Given below are density of states near the Fermi level and substitution energy of 10 point defects in crystals that contain molybdenum, as calculated with PBE using GPAW.

```
crystal   crystal structure                                                                defect  DOS within 0.4 eV of the Fermi level (states/eV per atom)  substitution energy (eV)
WMoSi4               P4/mmm                                            Nb-doped, cell of 24 atoms                                                       0.19                    -0.421
TiTaMo6              P4/mmm                                            Zr-doped, cell of 32 atoms                                                       0.65                     0.533
WMoSi3Ge               P4mm                                            Al-doped, cell of 24 atoms                                                       0.19                    -0.549
AlMo3                 Pm-3n                                            Ru-doped, cell of 32 atoms                                                       0.63                     1.717
KAgMo2C2              P-6m2                                            Pt-doped, cell of 24 atoms                                                       0.67                    -0.721
Al5Mo                  R-3c                                            Cr-doped, cell of 48 atoms                                                       0.27                     0.881
Al2CoMo              P4/mmm                                            Fe-doped, cell of 32 atoms                                                       0.63                    -0.300
MoP                 WC type  As-doped, −0.8% biaxial strain in the (0001) plane, cell of 36 atoms                                                       0.40                     1.071
AlMo6Si                Pm-3                                            Ge-doped, cell of 32 atoms                                                       0.49                     0.592
MoN                P6_3/mmc                                            Ru-doped, cell of 32 atoms                                                       0.46                     2.513
```

Averaged over the 3 crystals that contain silicon, the density of states near the Fermi level is 0.29 states/eV per atom. Over the remaining crystals it is 0.53 states/eV per atom. No clear relation between the substitution energy and the density of states near the Fermi level is seen in this table. The defects are neutral. Their energies are for atoms exchanged with the pure elements.